**Minimum direct gaps of crystals of space group R3m**

We calculated the minimum direct gaps of 18 crystals of space group R3m with PBE+D3(BJ), running the calculations in GPAW 26.7.0. The table gathers the results. The structures used here were relaxed beforehand with PBE, another method. The mean atomic mass is listed for convenience. It is taken from the formula, not from the calculations.

| crystal | minimum direct gap (eV) | mean atomic mass (u) |
|---|---|---|
| Cd2TeSe | 0.17 | 107.8 |
| GaAlSb2 | 0.18 | 85.1 |
| MgCdTeS | 0.69 | 74.1 |
| GaInAsP | 0.18 | 72.6 |
| Al2SbAs | 0.41 | 62.7 |
| GaAlAs2 | 0.71 | 61.6 |
| GaInP2 | 0.56 | 61.6 |
| Ga2AsP | 0.76 | 61.3 |
| GaBAs2 | 0.20 | 57.6 |
| AlInP2 | 1.44 | 50.9 |
| Mg2PBr | 0.46 | 39.9 |
| GaAlP2 | 1.79 | 39.7 |
| K4BeAsP | 0.77 | 38.8 |
| Zn3SiO5 | 1.34 | 33.8 |
| MgGa2O4 | 2.31 | 32.5 |
| ZnSiN2 | 0.62 | 30.4 |
| Ca3SiO5 | 3.32 | 25.4 |
| Mg3SiO5 | 2.50 | 20.1 |

In this table, mean atomic mass and minimum direct gap tend to pull against each other, with a higher mean atomic mass in most cases pairing with a smaller minimum direct gap. Not every pair follows this rule. AlInP2 has a higher mean atomic mass than ZnSiN2 (50.9 u against 30.4 u), yet its minimum direct gap is larger: 1.44 eV against 0.62 eV.